For this exercise I calculated the minimum direct gap, effective electron mass and effective hole mass of 12 crystals of three elements with rev-vdW-DF2, running Quantum ESPRESSO, and collected the results in the table below. Only the mean atomic mass is not a calculated result here. The formula determines it.

| crystal | structure | mean atomic mass (u) | minimum direct gap (eV) | electron mass (mₑ) | hole mass (mₑ) |
|---|---|---|---|---|---|
| MgIn2H8 | P-3m1 | 23.82 | 3.5 | 0.589 | 1.15 |
| MgGeO2 | Cm | 32.23 | 2.1 | 0.848 | 1.75 |
| Ge4SeS3 | Pm | 58.21 | 1.1 | 0.262 | 0.47 |
| Bi4Te3S3 | R3m | 131.49 | 0.3 | 0.205 | 0.68 |
| WMo3O8 | P-6m2 | 49.97 | 1.3 | 0.652 | 0.55 |
| ZnSn3O4 | P4mm | 60.69 | 1.7 | 0.570 | 0.91 |
| SnPbO2 | Pma2 | 89.48 | 1.9 | 0.367 | 1.25 |
| Ge2PBr | Pmn2_1 | 64.03 | 1.2 | 0.366 | 0.43 |
| WMo3O12 | Pm | 41.48 | 2.3 | 0.882 | 1.74 |
| In2IBr | Amm2 | 109.11 | 1.2 | 0.223 | 0.32 |
| V2Sn3O8 | C2 | 45.08 | 2.0 | 1.588 | 1.15 |
| ScSiTe3 | P-31m | 91.17 | 0.9 | 0.481 | 0.28 |

On the whole, effective electron mass falls as mean atomic mass rises in this table, though not in every case. Not every pair fits. The effective electron mass of V2Sn3O8 is larger than that of MgIn2H8 (1.588 mₑ against 0.589 mₑ), although the mean atomic mass of V2Sn3O8 is higher (45.08 u against 23.82 u). Another pair that breaks the pattern is ScSiTe3 and Ge4SeS3. Of the two, ScSiTe3 has the higher mean atomic mass (91.17 u against 58.21 u), but its effective electron mass of 0.481 mₑ is larger than the 0.262 mₑ found for Ge4SeS3. The effective electron mass ranges from 0.205 mₑ for Bi4Te3S3 up to 1.588 mₑ for V2Sn3O8.